Crystals that contain caesium: mean nearest-neighbour distance and band gap

Below are 8 crystals that contain caesium. The columns give their mean nearest-neighbour distance and band gap. These values come from LAK calculations in VASP. The mean atomic mass does not come from the calculations. The formula fixes it.

```
crystal            structure  mean nearest-neighbour distance (Å)  mean atomic mass (u)  band gap (eV)
Cs6BiSb               P4/mmm                                 4.06                141.03          0.709
CsHgBr3     cubic perovskite                                 3.07                114.64          0.000
Cs2AgSbBr6             Fm-3m                                 3.07                 97.49          1.379
Cs2NaSbCl6             Fm-3m                                 2.89                 62.33          3.578
CsCdH3      cubic perovskite                                 2.37                 49.67          0.000
CsSrH3      cubic perovskite                                 2.64                 44.71          3.340
CsZnH3      cubic perovskite                                 2.26                 40.26          0.000
CsKSiF6                F-43m                                 2.00                 34.90          7.959
```

Crystals with a higher mean atomic mass mostly have a larger mean nearest-neighbour distance as well. This is a tendency, not a strict rule. CsCdH3 and CsSrH3 go against this tendency. CsCdH3 has the higher mean atomic mass, 49.67 u against 44.71 u. Yet its mean nearest-neighbour distance is smaller, 2.37 Å against 2.64 Å. Cs6BiSb has the largest mean nearest-neighbour distance in the table, at 4.06 Å. CsKSiF6 has the smallest, at 2.00 Å.